# Calculated lattice parameter a and longitudinal speed of sound of crystals with the half-Heusler structure

Calculations were carried out with VASP at the PBE level for 16 crystals with the half-Heusler structure. The lattice parameter a and longitudinal speed of sound obtained are listed below.

```
crystal  a (Å)  longitudinal speed of sound (km/s)
YPdBi    6.730                                 3.8
LiMgSn   6.428                                 3.7
MgPtSb   6.351                                 3.9
GaInPt   6.269                                 3.5
AlInPd   6.224                                 4.3
CuPtSb   6.151                                 3.4
HfPtSi   6.096                                 4.6
AlInCu   6.096                                 4.4
LiZnAs   5.972                                 4.9
NbFeSb   5.954                                 5.7
TaFeSb   5.953                                 5.1
TiNiSb   5.952                                 5.3
TiCoSb   5.890                                 5.7
TiFeTe   5.881                                 5.7
MnPtSi   5.808                                 4.3
CoPtSi   5.596                                 5.2
```

The 3 crystals that contain titanium have a mean longitudinal speed of sound of 5.6 km/s, while the mean for the others is 4.4 km/s. The lattice parameter a and the longitudinal speed of sound are found to change in opposite directions in most cases.

A departure from this tendency is seen for NbFeSb and MnPtSi. Although the lattice parameter a of NbFeSb (5.954 Å) is larger than that of MnPtSi (5.808 Å), its longitudinal speed of sound is higher, at 5.7 km/s against 4.3 km/s. For YPdBi relative to CuPtSb, too, the tendency is not observed. With 6.730 Å against 6.151 Å, the lattice parameter a of YPdBi is larger, whereas its longitudinal speed of sound of 3.8 km/s is higher than the value of 3.4 km/s found for CuPtSb.